The table below lists 8 point defects in crystals that contain rubidium together with their defect formation energy and maximum shift of a host atom, all of which were calculated with SevenNet-0 in SevenNet.

```
crystal      crystal structure                                                     defect  defect formation energy (eV)  max. shift of a host atom (Å)
RbMg4ScAs4                P2/m                          Sc interstitial, cell of 31 atoms                         -1.10                           0.52
Rb6AsP                   P-6m2  Rb vacancy (next to 3 As, 1 P and 7 Rb), cell of 23 atoms                          0.22                           0.67
Rb3Bi                 P6_3/mmc                Rb vacancy (11-fold site), cell of 23 atoms                          0.38                           0.36
Rb4TeS                    R-3m                                S vacancy, cell of 23 atoms                          1.94                           0.45
RbLiSe                  P4/nmm                               Li vacancy, cell of 23 atoms                          2.21                           0.18
CsRb4Ca2As3             I4/mmm                 As vacancy (4-fold site), cell of 29 atoms                          2.63                           0.24
RbCdF3        cubic perovskite                                F vacancy, cell of 39 atoms                          3.25                           0.21
RbClO3                     R3m                               Rb vacancy, cell of 34 atoms                          3.82                           0.32
```

- The two ends of the table in maximum shift of a host atom are the Rb vacancy in Rb6AsP, with 0.67 Å, and the Li vacancy in RbLiSe, with 0.18 Å, the former having the largest maximum shift of a host atom and the latter the smallest maximum shift of a host atom.
- A general trend links the two properties, in that a larger maximum shift of a host atom usually comes with a lower defect formation energy.
- Compare the Rb vacancy in RbClO3 with the Li vacancy in RbLiSe: the Rb vacancy in RbClO3 has the larger maximum shift of a host atom, 0.32 Å against 0.18 Å, while its defect formation energy of 3.82 eV is higher than the 2.21 eV of the Li vacancy in RbLiSe.

The defects considered here are neutral, and their energies refer to atoms exchanged with the pure elements.